### Films that contain oxygen compared by electron affinity, ionisation energy and minimum direct gap

For 14 films that contain oxygen, electron affinity, ionisation energy and minimum direct gap were calculated with PW91, using VASP. The results are collected below. Before these calculations, the structures were relaxed with PBE.

```
crystal,crystal structure,film,electron affinity (eV),ionisation energy (eV),minimum direct gap (eV)
In3Cu5O4(100),P2,4.5 Å,3.87,4.32,0.46
Cu2O(111),Pn-3m,9.9 Å,4.43,4.93,0.50
TaNO(010),P2_1/c,10.1 Å,2.63,3.30,0.67
MgCdO2(110),P4/mmm,11.5 Å,3.86,4.26,1.88
Ta2O5(010),Cmmm,19.7 Å,4.74,5.68,1.93
Ga2O3(100),C2/m,12.1 Å,5.11,7.11,2.01
Ba2LaNbO6(010),C2/m,9.2 Å,3.00,5.03,2.03
SiGeO4(100),Cmmm,15.3 Å,5.51,8.02,2.51
CdSO4(100),Pmn2_1,9.9 Å,4.93,7.70,3.07
LaTi2TaO8(100),I-4m2,7.1 Å,3.79,6.89,3.16
ZrO2(001),I4_1/amd,13.5 Å,2.87,5.98,3.24
MgHf2O5(010),Cmcm,10.3 Å,3.60,7.14,3.55
LaAlO3(100),I4/mcm,10.8 Å,2.45,6.21,3.80
HfO2(100),Pca2_1,10.6 Å,2.98,7.10,4.12
```

In general, the ionisation energy increases with the minimum direct gap, though not in every case. LaAlO3(100) and SiGeO4(100) go against this. LaAlO3(100) has the larger minimum direct gap (3.80 eV against 2.51 eV), yet its ionisation energy, 6.21 eV, is lower than that of SiGeO4(100), 8.02 eV. Ga2O3(100) and Ba2LaNbO6(010) have nearly the same minimum direct gap (2.01 eV and 2.03 eV) but clearly different ionisation energies (7.11 eV and 5.03 eV). At 4.12 eV, the minimum direct gap of HfO2(100) is the largest in the table. At 0.46 eV, that of In3Cu5O4(100) is the smallest.